Log entry: distance to the site's neighbours and change in volume per atom of point defects in crystals that contain bismuth

The table below lists distance to the site's neighbours and change in volume per atom for 12 point defects in crystals that contain bismuth, all calculated with LDA in GPAW.

| crystal | crystal structure | defect | mean distance to neighbours (Å) | change in volume (%) |
|---|---|---|---|---|
| GaInBi2 | P-4m2 | 25% Sn | 3.2608 | 2.5 |
| BiSbTe2Se | R3m | 12.5% I, +1.5% biaxial strain in the (0001) plane | 3.1667 | 0.5 |
| Bi2Se3 | R-3m | 8.33% Cl | 3.0758 | 1.0 |
| BiTe | P-3m1 | 16.7% Se | 3.0582 | -2.5 |
| Ba2AgAuBi2 | P-6m2 | Pb-doped, cell of 24 atoms | 3.0064 | 2.4 |
| CdGeBi2 | P-4m2 | 25% Sn | 2.9571 | -3.0 |
| YPtBi | half-Heusler | 12.5% Cu | 2.8345 | -0.2 |
| Li2Mg2BiAs | P-4m2 | 25% Sn | 2.7876 | -0.7 |
| MnBi | NiAs type | 25% Sb | 2.6767 | -3.8 |
| Bi2Se | P-3m1 | 12.5% Fe | 2.6562 | -9.8 |
| Al2BiSb | R3m | Sn-doped, cell of 28 atoms | 2.6174 | 0.1 |
| NaBiF4 | R-3m | Cd-doped, cell of 24 atoms | 2.3351 | -4.0 |

The change in volume per atom runs from -9.8 % for Bi2Se with 12.5% Fe up to 2.5 % for GaInBi2 with 25% Sn. On the whole, crystals with a larger change in volume per atom also have a larger distance to the site's neighbours, though not every pair follows this. Compare Sn-doped Al2BiSb with CdGeBi2 with 25% Sn: change in volume per atom is 0.1 % and -3.0 %, distance to the site's neighbours is 2.6174 Å and 2.9571 Å. So Sn-doped Al2BiSb has the larger change in volume per atom but the smaller distance to the site's neighbours.